# Computed outward shift of the neighbours, maximum shift of a host atom and defect formation energy across zirconium vacancies

For this exercise we computed the outward shift of the neighbours, maximum shift of a host atom and defect formation energy of 11 zirconium vacancies with PET-MAD-S 1.6, using UPET, and collected the results in the following table.

```
crystal    crystal structure                                                                                defect  mean outward shift of neighbours (Å)  max. shift of a host atom (Å)  defect formation energy (eV)
Zr2HfTaS8                  –                                     Zr vacancy (site 1 of 2), sheet, cell of 23 atoms                                 0.102                            0.2                           7.6
ZrAg                    R-3m                                                          Zr vacancy, cell of 31 atoms                                −0.099                            0.8                           0.9
Zr8CN7                  C2/m                                            Zr vacancy (site 4 of 4), cell of 31 atoms                                 0.099                            0.1                           3.1
ZrTe                 WC type                                                          Zr vacancy, cell of 35 atoms                                −0.031                            0.1                          −1.1
ZrSi2                   Cmcm                                                          Zr vacancy, cell of 29 atoms                                −0.101                            0.2                           2.0
Zr                       hcp                                                          Zr vacancy, cell of 35 atoms                                −0.016                            0.0                           2.1
ZrTaC2                  R-3m                                                          Zr vacancy, cell of 27 atoms                                 0.052                            0.1                           6.3
Zr3TiN4               P4/mmm  Zr vacancy (site 2 of 2), +0.75% biaxial strain in the (001) plane, cell of 31 atoms                                 0.050                            0.2                           3.3
Zr2TaC3                P-3m1                                                          Zr vacancy, cell of 23 atoms                                 0.060                            0.1                           7.8
ZrSi                    Cmcm                                                          Zr vacancy, cell of 27 atoms                                −0.046                            0.1                           3.8
ZrHfN2                 P-6m2                                                          Zr vacancy, cell of 35 atoms                                 0.098                            0.1                           4.0
```

- The outward shift of the neighbours ranges from −0.101 Å for the Zr vacancy in ZrSi2 up to 0.102 Å for the Zr vacancy in Zr2HfTaS8.
- There is a general tendency in the table for the outward shift of the neighbours to increase as the defect formation energy increases.
- Not every pair follows the trend. Compare the Zr vacancy in ZrTaC2 and the Zr vacancy in Zr8CN7: the defect formation energy is 6.3 eV for the Zr vacancy in ZrTaC2 and 3.1 eV for the Zr vacancy in Zr8CN7, while the outward shift of the neighbours is 0.052 Å and 0.099 Å, so here the outward shift of the neighbours is smaller for the crystal whose defect formation energy is higher.
- If we split the table into the 3 crystals that contain nitrogen and the remaining ones, the mean outward shift of the neighbours is 0.082 Å for the first group and −0.010 Å for the second.